### Calculated mean nearest-neighbour distance and maximum zone-centre phonon frequency without LO shift of crystals that contain selenium

Listed here are mean nearest-neighbour distance and maximum zone-centre phonon frequency without LO shift for 7 crystals that contain selenium. The values were obtained from calculations with LDA in SIESTA.

```
crystal,mean nearest-neighbour distance (Å),"max. phonon at Γ, no LO shift (cm⁻¹)"
SnSe (Cmcm),2.743,167.9
SnSe2 (CdI2 type),2.732,239.6
In2SeS (C2/m),2.600,271.8
HfTaSe4 (P2/m),2.596,244.8
InAuSe2 (P-4m2),2.590,201.2
Hg5SeS4 (I-4m2),2.539,289.7
AlGaSe3 (R-3),2.506,322.5
```

The maximum zone-centre phonon frequency without LO shift ranges from 167.9 cm⁻¹ for SnSe to 322.5 cm⁻¹ for AlGaSe3. Crystals with a larger mean nearest-neighbour distance mostly have a lower maximum zone-centre phonon frequency without LO shift. One exception is given by In2SeS and InAuSe2, with values of mean nearest-neighbour distance of 2.600 Å and 2.590 Å and values of maximum zone-centre phonon frequency without LO shift of 271.8 cm⁻¹ and 201.2 cm⁻¹. Here the crystal with the larger mean nearest-neighbour distance, In2SeS, has the higher maximum zone-centre phonon frequency without LO shift.